The table gives calculated values of the lattice parameter c and volume per atom for 10 crystals of space group C2/c that contain carbon. The calculations were done in UPET with PET-MAD-S 1.6.

| crystal | c (Å) | volume per atom (Å³) |
|---|---|---|
| Ta2VC3 | 5.3507 | 10.5 |
| HfTi2CN2 | 5.3575 | 10.6 |
| HfTaVC3 | 5.4334 | 10.8 |
| Ta3WC4 | 5.4401 | 10.9 |
| HfTaMoC3 | 5.4782 | 11.2 |
| HfTaWC3 | 5.4806 | 11.2 |
| ZrTa2C3 | 5.5586 | 11.7 |
| K2CO3 | 6.7644 | 15.5 |
| CaC2 | 7.2961 | 16.4 |
| SrSe2C2N2 | 8.2307 | 20.8 |

The lattice parameter c ranges from 5.3507 Å for Ta2VC3 up to 8.2307 Å for SrSe2C2N2. As a rough trend, the lattice parameter c is larger for crystals whose volume per atom is larger. Taking only the 6 crystals that contain tantalum, the mean lattice parameter c comes out as 5.4569 Å, compared with 6.9122 Å for the remaining ones.